Change in volume per atom and maximum gap near the Fermi level for point defects in crystals that contain sulfur

The table lists 13 point defects in crystals that contain sulfur with their change in volume per atom and maximum gap near the Fermi level, calculated with PBEsol in the unnamed code.

| crystal | crystal structure | defect | change in volume (%) | max. gap near the Fermi level (eV) |
|---|---|---|---|---|
| In2S3 | R-3c | 25% Y | 3.314 | 1.23 |
| CaS | rock salt | 6.25% Bi | 3.057 | 1.27 |
| CdS | wurtzite | Br-doped, cell of 36 atoms | 2.305 | 1.04 |
| MgZnCd2S4 | Pm | 6.25% Cl | 1.798 | 1.60 |
| AgGaS2 | I-42d | 10% In | 1.321 | 0.85 |
| Mg2ZnSe2S | Cmc2_1 | Hg-doped, cell of 48 atoms | 1.105 | 2.20 |
| Zn5Se2S3 | I-4m2 | Al-doped, cell of 50 atoms | 1.051 | 1.51 |
| BeS | zinc blende | 3.7% Br | 0.733 | 2.89 |
| Cd4Te3S | Pmm2 | Ga-doped, cell of 32 atoms | −0.108 | 0.40 |
| KAuS | Cmcm | N-doped, cell of 24 atoms | −0.147 | 1.32 |
| Cu2ZnSnS4 | I-4 | Se-doped, cell of 40 atoms | −0.148 | 0.37 |
| SnS2 | I4_1/amd | Ta-doped, cell of 24 atoms | −0.567 | 0.45 |
| Mg2CdSeS2 | Cmc2_1 | Be-doped, cell of 36 atoms | −2.458 | 2.26 |

No clear relation between the change in volume per atom and the maximum gap near the Fermi level is seen in this table. Of all entries, the change in volume per atom is largest for In2S3 with 25% Y, at 3.314 %, and smallest for Be-doped Mg2CdSeS2, at −2.458 %.